**Table of band gap on the k-point mesh and net spin moment per atom for crystals that contain antimony**

I calculated the band gap on the k-point mesh and net spin moment per atom of 10 crystals that contain antimony with PBE+U, using VASP, and put the results in the table below. Gaps under 0.1 eV are given as zero.

```
crystal       structure  gap on the k-point mesh (eV)  net moment per atom (μB)
MnSbO3             C2/m                          0.00                      0.80
Ca3GdRh20Sb6        R3m                          0.00                      0.23
Ni3Sb2O7         Cmc2_1                          0.00                      0.00
Gd8BiSb5            I-4                          0.00                      4.43
Gd3Pd6Sb5          Pmmn                          0.00                      0.51
FeCo4SbO8          C2/m                          0.89                      0.36
CsV3SbO9         Pmn2_1                          1.43                      0.21
LiCo2SbO4        P4/nmm                          1.63                      0.00
BaCr2Sb2O7           C2                          1.84                      0.00
NiSb2O4        P4_2/mbc                          2.33                      0.00
```

Averaged over the 7 crystals that contain oxygen, the net spin moment per atom is 0.20 μB. For the rest it is 1.72 μB. I see a tendency for a larger band gap on the k-point mesh to come with a smaller net spin moment per atom, with a few entries that don't follow it. It doesn't hold for every pair. For FeCo4SbO8 I get a band gap on the k-point mesh of 0.89 eV and a net spin moment per atom of 0.36 μB, for Ni3Sb2O7 a band gap on the k-point mesh of 0.00 eV and a net spin moment per atom of 0.00 μB, so FeCo4SbO8 has the larger band gap on the k-point mesh but its net spin moment per atom is larger.